# Table of density and lattice parameter a for crystals with the fcc structure

Below are the density and lattice parameter a of 14 crystals with the fcc structure. All values were calculated with revPBE+D3(BJ) using VASP 6.6.1.

| crystal | density (g/cm³) | a (Å) |
|---|---|---|
| Nb | 8.78 | 4.127 |
| Ag | 10.88 | 4.038 |
| Be | 2.12 | 3.046 |
| Al | 2.91 | 3.950 |
| Tc | 11.54 | 3.822 |
| Ti | 4.99 | 3.993 |
| Si | 3.60 | 3.727 |
| Pd | 12.27 | 3.860 |
| Cu | 9.56 | 3.534 |
| Pt | 21.75 | 3.905 |
| Rh | 12.71 | 3.775 |
| W | 19.14 | 3.995 |
| Sb | 8.02 | 4.655 |
| Ni | 9.40 | 3.460 |

The largest lattice parameter a in the table belongs to Sb (4.655 Å), the smallest to Be (3.046 Å). Across the table, knowing the density of a crystal says little about its lattice parameter a.